## Calculated electron affinity, band gap and ionisation energy for films that contain aluminium

The table lists the electron affinity, band gap and ionisation energy of 18 films that contain aluminium, calculated with LDA in CP2K 2026.2. The calculations used structures previously relaxed with PBE.

| crystal | crystal structure | film | electron affinity (eV) | band gap (eV) | ionisation energy (eV) |
|---|---|---|---|---|---|
| YAlO3(11-20) | R-3c | 8.0 Å | 3.008 | 3.74 | 6.75 |
| ScAlO3(11-20) | R3c | 7.6 Å | 3.348 | 3.60 | 6.94 |
| Al5InN6(10-10) | P31m | 9.6 Å | 3.894 | 2.39 | 6.28 |
| AlP(11-20) | wurtzite | 11.7 Å | 4.074 | 1.84 | 5.91 |
| Al2Ga2SbAs3(11-20) | R3m | 4.2 Å | 3.801 | 1.62 | 5.43 |
| Al2Ga2PN3(11-20) | P3m1 | 5.0 Å | 4.310 | 1.10 | 5.41 |
| Al3SbAsP(11-20) | P3m1 | 8.2 Å | 4.350 | 0.92 | 5.27 |
| Al2GaInN4(11-20) | P3m1 | 4.9 Å | 4.664 | 0.89 | 5.55 |
| Al2AsP(100) | P-4m2 | 13.9 Å | 4.663 | 0.86 | 5.53 |
| Al2Ga3Sb3As2(11-20) | R3m | 8.5 Å | 4.113 | 0.83 | 4.94 |
| AlGa2Sb2As(010) | – | 9 Å, As at the surface | 4.060 | 0.72 | 4.78 |
| CaAl2Si2(11-20) | P-3m1 | 4.2 Å | 3.810 | 0.72 | 4.53 |
| AlGaIn3As3N2(010) | Cm | 7.8 Å | 4.492 | 0.66 | 5.15 |
| Al2GaAs2N(100) | Imm2 | 5.7 Å | 4.688 | 0.60 | 5.29 |
| Al3Ga3Bi2SbAs3(010) | Cm | 12.8 Å | 4.108 | 0.55 | 4.66 |
| InAlSb2(11-20) | P3m1 | 6.8 Å | 4.606 | 0.52 | 5.12 |
| Al4GaAs5(11-20) | R3m | 6.1 Å | 5.036 | 0.33 | 5.36 |
| CaAl2SiPb(11-20) | P3m1 | 8.7 Å | 3.679 | 0.24 | 3.91 |

The ionisation energy of ScAlO3(11-20), 6.94 eV, is the highest ionisation energy in the set. At the other end lies CaAl2SiPb(11-20), with 3.91 eV. The data show a tendency for the band gap to be larger in crystals whose ionisation energy is higher. Al4GaAs5(11-20) and AlGa2Sb2As(010) run counter to this trend. The ionisation energy is 5.36 eV for Al4GaAs5(11-20) and 4.78 eV for AlGa2Sb2As(010), whereas the band gap is 0.33 eV and 0.72 eV, so that the band gap of Al4GaAs5(11-20) is smaller despite its higher ionisation energy.